# Calculated Poisson's ratio, longitudinal speed of sound and volume per atom in crystals of four elements

Calculations with EAM in LAMMPS 22 Jul 2025 gave Poisson's ratio, longitudinal speed of sound and volume per atom for 13 crystals of four elements. The table collects the results.

| crystal | structure | Poisson's ratio | longitudinal speed of sound (km/s) | volume per atom (Å³) |
|---|---|---|---|---|
| Co3Ni7PdPt | Pmmm | 0.34 | 5.033 | 11.589 |
| CoNiPd2Pt2 | P4mm | 0.37 | 4.561 | 13.528 |
| CoCuAu2Pd2 | Pm | 0.38 | 4.065 | 14.562 |
| AlAgPt2Mo12 | P2/m | 0.30 | 5.927 | 16.261 |
| Al7Co2Ni2Cu4 | P3m1 | 0.39 | 5.122 | 15.115 |
| Fe3CoNi4Pd4 | Pmm2 | 0.36 | 4.787 | 12.630 |
| CoNiCuPt | Pmmm | 0.36 | 4.473 | 11.710 |
| FeCoNi4Pt3 | Cm | 0.37 | 4.343 | 11.925 |
| CoNiPdPt | Pmmm | 0.37 | 4.621 | 12.864 |
| Ta4Co2WMo | P4/nmm | 0.36 | 4.029 | 15.893 |
| Fe3CoNi5Pt3 | Pmmm | 0.36 | 4.386 | 11.816 |
| Fe2Ni5Pd4Pt | Pm | 0.36 | 4.490 | 12.719 |
| Ta4Co2WMo | P4/mmm | 0.36 | 4.010 | 15.897 |

Of the crystals in the table, AlAgPt2Mo12 has the largest volume per atom, at 16.261 Å³. The smallest volume per atom belongs to Co3Ni7PdPt, at 11.589 Å³. Sorting the table by the volume per atom does not bring the Poisson's ratios into any clear order.